## Data on estimated Vickers hardness, Poisson's ratio and Debye temperature for crystals of three elements

Listed below are 9 crystals of three elements with their estimated Vickers hardness, Poisson's ratio and Debye temperature, all calculated with PBEsol+D3 in SIESTA.

```
crystal   structure  estimated Vickers hardness (GPa)  Poisson's ratio  elastic Debye temperature (K)
GaAlSb2        P3m1                                 5            0.270                            267
In3AsP2      C222_1                                 4            0.303                            268
In3AsP2        Imm2                                 4            0.303                            269
Ga3InAs4      P-43m                                 6            0.274                            302
Al2SbAs        P3m1                                 5            0.280                            320
Ga3AlAs4      P-43m                                 6            0.260                            341
Ga3BAs4       P-43m                                 8            0.240                            377
Al3AsP2        Imm2                                 7            0.277                            466
GaAlN2         P3m1                                17            0.263                            727
```

Of the entries, 3 contain phosphorus. Their mean Poisson's ratio is 0.294, against 0.265 for the remainder. As a rule, though not always, the entries with a higher Poisson's ratio show a lower estimated Vickers hardness. Consider Al3AsP2 and GaAlSb2. Although the Poisson's ratio of Al3AsP2 is higher (0.277 against 0.270), its estimated Vickers hardness is higher: 7 GPa against 5 GPa.